## Table of crystals of space group P3m1 with c-axis lattice thermal conductivity at 300 K and shear modulus

For 8 crystals of space group P3m1 I ran PBEsol calculations in VASP. The table gives the resulting c-axis lattice thermal conductivity at 300 K and shear modulus.

| crystal | c-axis lattice thermal conductivity at 300 K (W/(m K)) | shear modulus (GPa) |
|---|---|---|
| MgHgSe2 | 1 | 13.75 |
| ZnCd2Te3 | 5 | 16.34 |
| GaAlSb2 | 22 | 29.06 |
| Al2GaSb3 | 28 | 29.53 |
| Al3Sb2As | 22 | 31.10 |
| MgZnO2 | 32 | 43.16 |
| Ga2InP3 | 30 | 43.55 |
| AlGa2P3 | 40 | 50.37 |

AlGa2P3 has the highest c-axis lattice thermal conductivity at 300 K in the table, 40 W/(m K). MgHgSe2 has the lowest, 1 W/(m K). Where the shear modulus is higher, the c-axis lattice thermal conductivity at 300 K is mostly higher as well. One exception: Al3Sb2As has a higher shear modulus than Al2GaSb3, 31.10 GPa against 29.53 GPa, but its c-axis lattice thermal conductivity at 300 K is lower, 22 W/(m K) against 28 W/(m K). I split the table: 4 crystals contain gallium, with a mean c-axis lattice thermal conductivity at 300 K of 30 W/(m K). The rest have a mean of 15 W/(m K).